# Calculated work function and density of states near the Fermi level of films that contain barium

The work function and density of states near the Fermi level listed here for 12 films that contain barium are calculated values (PBE, CP2K). Before the property calculations, each structure was relaxed with PBEsol.

```
crystal,crystal structure,film,work function (eV),DOS within 0.2 eV of the Fermi level (states/eV per atom)
BaNi2As2(101),I4/mmm,3.8 Å,4.31,0.426
BaMn2P2(101),I4/mmm,7.2 Å,3.95,0.754
BaIn4(100),I4/mmm,4.9 Å,3.80,0.783
BaSrRh4Ge4(010),C2/m,8.4 Å,3.79,0.528
BaCo2As2(101),I4/mmm,7.3 Å,3.75,0.604
BaPtSb(11-20),P-6m2,9.1 Å,3.46,0.807
BaPb3(0001),R-3m,22.9 Å,3.16,0.488
Ba3Al2Si2(100),Immm,6.4 Å,2.60,0.563
BaSi(100),Cmcm,9.9 Å,2.56,0.703
BaMgGe(100),P4/nmm,9.3 Å,2.56,0.281
Ba3Sr(110),Fm-3m,10.3 Å,2.44,1.334
BaN2(010),C2/c,4.4 Å,1.58,0.558
```

The density of states near the Fermi level is highest for Ba3Sr(110) (1.334 states/eV per atom) and lowest for BaMgGe(100) (0.281 states/eV per atom). The table shows no clear relation between density of states near the Fermi level and work function.